**Band gaps: crystals of space group R3m that contain selenium**

We calculated the band gaps of 9 crystals of space group R3m that contain selenium with SCAN, using VASP. The table collects the results. Before these calculations, the structures had been relaxed with PBEsol. Unlike the other columns, the mean atomic mass is taken from the formula alone.

```json
[
  {"crystal": "Zn4CdSe5", "mean atomic mass (u)": 76.9, "band gap (eV)": 1.35},
  {"crystal": "ZnCdSe2", "mean atomic mass (u)": 83.9, "band gap (eV)": 1.14},
  {"crystal": "Cd2SeS", "mean atomic mass (u)": 84.0, "band gap (eV)": 1.08},
  {"crystal": "Cd5Te4Se", "mean atomic mass (u)": 115.1, "band gap (eV)": 0.71},
  {"crystal": "Zn3Cd3HgSe7", "mean atomic mass (u)": 91.9, "band gap (eV)": 0.51},
  {"crystal": "Hg2SeS", "mean atomic mass (u)": 128.1, "band gap (eV)": 0.00},
  {"crystal": "CdSnTeSe", "mean atomic mass (u)": 109.4, "band gap (eV)": 0.00},
  {"crystal": "Hg2TeSe", "mean atomic mass (u)": 151.9, "band gap (eV)": 0.00},
  {"crystal": "BiSe3", "mean atomic mass (u)": 111.5, "band gap (eV)": 0.00}
]
```

Mean band gap: 0.80 eV for the 6 crystals that contain cadmium, 0.00 eV for all others. Crystals with a larger band gap mostly have a lower mean atomic mass. Compare Cd5Te4Se and CdSnTeSe. The band gap of Cd5Te4Se is larger, 0.71 eV against 0.00 eV, but its mean atomic mass is higher: 115.1 u against 109.4 u.